## Calculated electron affinity, minimum direct gap and ionisation energy of films that contain oxygen

The table lists the electron affinity, minimum direct gap and ionisation energy of 6 films that contain oxygen, calculated with vdW-DF in SIESTA. The crystal structures were relaxed beforehand with r2SCAN.

```json
[
  {"crystal": "GeSnO4(010)", "crystal structure": "Cmmm", "film": "10.0 Å", "electron affinity (eV)": 6.211, "minimum direct gap (eV)": 1.0, "ionisation energy (eV)": 7.202},
  {"crystal": "YAsO4(001)", "crystal structure": "I4_1/a", "film": "11.1 Å", "electron affinity (eV)": 3.346, "minimum direct gap (eV)": 3.9, "ionisation energy (eV)": 7.239},
  {"crystal": "Ta2O5(010)", "crystal structure": "Cmmm", "film": "6.5 Å", "electron affinity (eV)": 3.642, "minimum direct gap (eV)": 3.0, "ionisation energy (eV)": 5.563},
  {"crystal": "GeO2(001)", "crystal structure": "P4_12_12", "film": "12.6 Å", "electron affinity (eV)": 5.731, "minimum direct gap (eV)": 2.3, "ionisation energy (eV)": 8.024},
  {"crystal": "ScInO3(11-20)", "crystal structure": "R3c", "film": "5.4 Å", "electron affinity (eV)": 4.470, "minimum direct gap (eV)": 2.0, "ionisation energy (eV)": 6.492},
  {"crystal": "Cu2O(311)", "crystal structure": "Pn-3m", "film": "5.1 Å", "electron affinity (eV)": 4.479, "minimum direct gap (eV)": 0.8, "ionisation energy (eV)": 5.285}
]
```

There is a general trend in the table. When the minimum direct gap is larger, the electron affinity is in most cases smaller. An exception can be seen in GeSnO4(010) and Cu2O(311). With a minimum direct gap of 1.0 eV against 0.8 eV, GeSnO4(010) has the larger minimum direct gap, and still its electron affinity is larger: 6.211 eV against 4.479 eV for Cu2O(311).